### Table: effective electron mass and minimum direct gap of crystals that contain antimony

For 9 crystals that contain antimony, the table lists effective electron mass and minimum direct gap. These are calculated values, obtained with r2SCAN+rVV10 in VASP. These calculations start from structures relaxed earlier with PBE+D3(BJ).

```
crystal      structure  electron mass (mₑ)  minimum direct gap (eV)
YSb3Te6            R3m                0.31                     0.36
GaB5Sb3N3           C2                0.54                     1.02
InSbTeSe2          R3m                0.21                     1.10
InBi2SbS6          R3m                0.24                     0.84
KNbSb2O6          P4mm                0.56                     1.43
BiSb3Te2Se4         Pm                0.11                     0.44
BiSbBr6             R3                0.67                     2.64
Sb2TeSeS           R3m                0.13                     0.63
InBi2SbSe6         R3m                0.17                     0.46
```

The minimum direct gap is largest for BiSbBr6, at 2.64 eV, and smallest for YSb3Te6, at 0.36 eV. If you compare two crystals, the one with the larger minimum direct gap usually has the larger effective electron mass as well. There are exceptions, such as Sb2TeSeS compared with YSb3Te6. The minimum direct gap is larger for Sb2TeSeS, at 0.63 eV rather than 0.36 eV, and yet the effective electron mass is smaller, at 0.13 mₑ rather than 0.31 mₑ.